## Crystals of space group F-43m: volume per atom and density of states near the Fermi level

I calculated the volume per atom and density of states near the Fermi level of 14 crystals of space group F-43m with PBE, using VASP, and put the results in the table below. The mean atomic mass column comes straight from the chemical formula, not from the calculations.

```
crystal     volume per atom (Å³)  DOS within 0.2 eV of the Fermi level (states/eV per atom)  mean atomic mass (u)
ZnBe4Cu                      9.4                                                      0.153                  27.5
KNbCdWO6                    12.8                                                      0.295                  52.4
BaSrMgReO6                  13.2                                                      0.391                  53.1
LaNbAlPbO6                  12.3                                                      0.544                  56.2
BaSrHfNbO6                  14.1                                                      0.228                  59.2
AlCu2Ru                     13.0                                                      0.385                  63.8
Zn2AlAg                     16.4                                                      0.384                  66.4
MnCoNiSn                    13.8                                                      0.846                  72.8
Ni2AgSn                     15.1                                                      0.630                  86.0
TiNiCuW                     13.9                                                      1.310                  88.5
AlCd2Ag                     20.2                                                      0.393                  89.9
VFeIrGe                     13.3                                                      0.770                  92.9
TiTaRu4                     15.5                                                      1.278                 105.5
Au2PdSn                     18.5                                                      0.351                 154.8
```

The mean atomic mass and the volume per atom follow each other fairly well: a higher mean atomic mass mostly means a larger volume per atom, with some exceptions. One case that doesn't fit is VFeIrGe compared with Zn2AlAg. The mean atomic mass of VFeIrGe is 92.9 u and that of Zn2AlAg is 66.4 u, but the volume per atom of VFeIrGe (13.3 Å³) is smaller than the 16.4 Å³ of Zn2AlAg.